Change in volume per atom, maximum gap near the Fermi level and distance to the site's neighbours of point defects in crystals that contain gallium

Values: change in volume per atom, maximum gap near the Fermi level and distance to the site's neighbours of 12 point defects in crystals that contain gallium, obtained from r2SCAN calculations run in the unnamed code.

```
crystal,crystal structure,defect,change in volume (%),max. gap near the Fermi level (eV),mean distance to neighbours (Å)
Al2Ga4P5N,C2,"Si-doped, cell of 36 atoms",-0.21,1.19,1.8254
NbGaO4,P2/c,"V-doped, cell of 48 atoms",-0.97,2.76,1.9175
Al2GaInN4,P-42m,"Zn-doped, +1% biaxial strain in the (001) plane, cell of 32 atoms",0.61,2.20,2.0543
AlGaCu2S4,I-42m,10% Zn,1.61,1.15,2.3303
Ga2HgS4,I-4,"Zn-doped, cell of 35 atoms",-1.77,2.19,2.3597
AlGa3P4,P-43m,"Sn-doped, cell of 32 atoms",1.31,1.72,2.5236
AgGaS2,I-42d,"Se-doped, cell of 32 atoms",0.89,1.52,2.5276
GaInAsP,I2_12_12_1,12.5% Cd,-0.18,0.93,2.5908
Y2ScGaN4,R3m,"Ba-doped, cell of 32 atoms",5.02,1.14,2.6048
GaSb,zinc blende,"Li-doped, cell of 32 atoms",-0.36,0.54,2.6183
GaCuTe2,I-42d,10% Ag,1.16,0.70,2.7416
Ga2CuAgTe2Se2,C2,"I-doped, cell of 40 atoms",1.30,0.47,2.8495
```

Where the distance to the site's neighbours is larger, the maximum gap near the Fermi level tends to be smaller. Compare Zn-doped Ga2HgS4 and Si-doped Al2Ga4P5N: the distance to the site's neighbours is 2.3597 Å against 1.8254 Å, so larger for Zn-doped Ga2HgS4, but the maximum gap near the Fermi level of Zn-doped Ga2HgS4, 2.19 eV, is larger than the 1.19 eV of Si-doped Al2Ga4P5N. Mean distance to the site's neighbours: 2.1834 Å for the 4 crystals that contain aluminium, 2.5262 Å for the rest. AlGaCu2S4 with 10% Zn and Zn-doped Ga2HgS4 almost match in distance to the site's neighbours (2.3303 Å against 2.3597 Å). Their maximum gaps near the Fermi level, 1.15 eV and 2.19 eV, do not. The distance to the site's neighbours is largest for I-doped Ga2CuAgTe2Se2, at 2.8495 Å, and smallest for Si-doped Al2Ga4P5N, at 1.8254 Å.